Here we look at 6 crystals that contain indium. Their minimum direct gaps were calculated with vdW-DF-cx, using Quantum ESPRESSO 7.5, and are given in the table. We did not relax the structures in this step. They had already been relaxed with r2SCAN. Only the mean atomic mass is not a calculated result here. It follows from the formula alone.

| crystal | structure | mean atomic mass (u) | minimum direct gap (eV) |
|---|---|---|---|
| AlIn2As2P | Cm | 72.91 | 0.538 |
| InAgO2 | R-3m | 63.67 | 0.993 |
| Y2GaIn3N6 | Cm | 56.34 | 1.010 |
| Y2AlIn3N6 | Cm | 52.77 | 0.541 |
| InAlN2 | Cm | 42.45 | 1.211 |
| Sc3InO6 | Pm | 34.57 | 2.780 |

The largest minimum direct gap we found belongs to Sc3InO6, at 2.780 eV. The smallest belongs to AlIn2As2P, at 0.538 eV. In general, the minimum direct gap goes down as the mean atomic mass goes up, although not in every case. InAgO2 and Y2AlIn3N6 depart from this pattern. The mean atomic mass is higher for InAgO2 (63.67 u) than for Y2AlIn3N6 (52.77 u), yet the minimum direct gap of InAgO2, at 0.993 eV, is larger than the 0.541 eV found for Y2AlIn3N6. For the 3 crystals in the table that contain aluminium, the mean minimum direct gap comes to 0.763 eV. For all the others it is 1.594 eV.

It is worth remembering that some of these crystals exist only on paper, and calculations of this kind do not show which ones can be made.